### The maximum gap near the Fermi level and maximum atomic spin moment of point defects in crystals that contain oxygen from calculation

Gathered in the table are 12 point defects in crystals that contain oxygen, together with their maximum gap near the Fermi level and maximum atomic spin moment as calculated with the unnamed code using HSE06.

| crystal | crystal structure | defect | max. gap near the Fermi level (eV) | max. spin moment of an atom (μB) |
|---|---|---|---|---|
| Mg2V2O7 | C2/m | P-doped, cell of 33 atoms | 1.58 | 0.404 |
| SrZrO3 | Pnma | P-doped, cell of 40 atoms | 1.67 | 0.489 |
| TiO2 | I4_1/amd | Cu-doped, cell of 54 atoms | 1.76 | 0.568 |
| GeO2 | P4_12_12 | Br-doped, cell of 24 atoms | 2.14 | 0.157 |
| HfO2 | P4_2/nmc | 6.25% V | 2.98 | 0.819 |
| BaSc2Se4O12 | P-1 | Fe-doped, cell of 38 atoms | 3.03 | 3.029 |
| ZrO2 | Pca2_1 | Ca-doped, cell of 24 atoms | 3.20 | 0.614 |
| CaAl2O4 | P2_1/m | Hg-doped, cell of 56 atoms | 3.52 | 0.282 |
| SiO2 | P4_12_12 | H-doped, cell of 48 atoms | 3.55 | 0.140 |
| Si2N2O | Cmc2_1 | Cu-doped, cell of 40 atoms | 4.50 | 0.976 |
| ScTaO4 | P2/c | 12.5% Hf | 4.88 | 0.392 |
| Y2Si2O7 | P2_1/m | Ga-doped, cell of 44 atoms | 5.12 | 0.448 |

H-doped SiO2 has the smallest maximum atomic spin moment in the table, 0.140 μB, whereas that of Fe-doped BaSc2Se4O12, 3.029 μB, is the largest. No consistent connection between the maximum atomic spin moment and the maximum gap near the Fermi level emerges from these data.